Calculated longitudinal speed of sound, Young's modulus and volume per atom for crystals that contain zinc

Here are 10 crystals that contain zinc. For each one we give the longitudinal speed of sound, Young's modulus and volume per atom, calculated with WC in SIESTA.

```
crystal       structure  longitudinal speed of sound (km/s)  Young's modulus (GPa)  volume per atom (Å³)
ZnTe        zinc blende                               3.876                     60                  28.8
ZnAlSbSe            R3m                               4.397                     67                  26.6
MgZn2CdSe4        P-42m                               4.121                     53                  25.3
ZnHgS2           P6_3mc                               3.766                     45                  22.5
Y2ZnRh           P4/mmm                               4.357                     89                  20.5
ZrZnCu2         Heusler                               5.362                    170                  14.2
TiZn3        Cu3Au type                               5.262                    146                  14.2
HfZnCu2         Heusler                               4.561                    153                  14.0
ZnCdO2               Cm                               4.987                     52                  13.7
ZnO            P4_2/mnm                               5.795                     98                  12.3
```

The highest longitudinal speed of sound belongs to ZnO (5.795 km/s). The lowest longitudinal speed of sound belongs to ZnHgS2 (3.766 km/s). The longitudinal speed of sound and the volume per atom mostly move in opposite directions here. Where the longitudinal speed of sound is higher, the volume per atom is usually smaller. Take ZnAlSbSe and ZnHgS2. The longitudinal speed of sound of ZnAlSbSe is higher, 4.397 km/s against 3.766 km/s. But its volume per atom is larger, 26.6 Å³ against 22.5 Å³.